The following table collects electron affinity and minimum direct gap for 11 sheets that contain oxygen. These are calculated values, obtained with PBE+D3(BJ) using VASP 6.6.1.

| crystal | form | electron affinity (eV) | minimum direct gap (eV) |
|---|---|---|---|
| NiPtO4 | single layer | 6.79 | 0.543 |
| Tl2O | 4 layers | 3.79 | 0.828 |
| In2Cd2O5 | single layer | 6.83 | 0.976 |
| Ti2CO2 | 2 layers | 5.71 | 1.026 |
| V2MoSiO10 | 2 layers | 6.46 | 1.794 |
| SnPbO2 | 2 layers | 3.58 | 2.237 |
| SbBrO | 2 layers | 5.01 | 2.263 |
| CdI2O6 | single layer | 2.95 | 3.499 |
| CaH2O2 | 4 layers | 1.06 | 3.715 |
| YIO | 2 layers | 2.76 | 3.750 |
| SrH4O3 | single layer | 1.37 | 4.379 |

Of all the crystals listed, SrH4O3 has the largest minimum direct gap, at 4.379 eV. The smallest minimum direct gap belongs to NiPtO4, at 0.543 eV. There is a tendency in the table for the minimum direct gap to be smaller where the electron affinity is larger. An exception is V2MoSiO10. Its electron affinity (6.46 eV) is larger than that of Tl2O (3.79 eV), while its minimum direct gap (1.794 eV) is larger than that of Tl2O (0.828 eV).